# Computed density and lattice parameter a for crystals of space group P2_13 that contain platinum

The following 12 crystals of space group P2_13 that contain platinum are shown with density and lattice parameter a. The calculations used PBEsol and were run in VASP. Unlike the other values, the mean atomic mass follows directly from the formula.

| crystal | density (g/cm³) | a (Å) | mean atomic mass (u) |
|---|---|---|---|
| ZnPt | 15.0 | 4.863 | 130.2 |
| LiPt | 12.9 | 4.698 | 101.0 |
| AlPt | 12.8 | 4.868 | 111.0 |
| PtAsN | 11.9 | 5.415 | 94.7 |
| MgPt | 11.5 | 5.028 | 109.7 |
| BaPtPb | 9.6 | 7.208 | 179.9 |
| BaPtBi | 9.5 | 7.236 | 180.5 |
| BaPtAs | 8.9 | 6.718 | 135.8 |
| BaPtGe | 8.8 | 6.747 | 135.0 |
| BaPtP | 8.7 | 6.522 | 121.1 |
| BaPtSn | 8.4 | 7.079 | 150.4 |
| BaPtSi | 8.2 | 6.632 | 120.2 |

BaPtBi has the largest lattice parameter a in the table, 7.236 Å. LiPt has the smallest lattice parameter a, 4.698 Å. Crystals with a higher mean atomic mass mostly have a larger lattice parameter a too. Compare ZnPt and PtAsN. The mean atomic mass is higher for ZnPt (130.2 u) than for PtAsN (94.7 u). The lattice parameter a is smaller for ZnPt (4.863 Å) than for PtAsN (5.415 Å).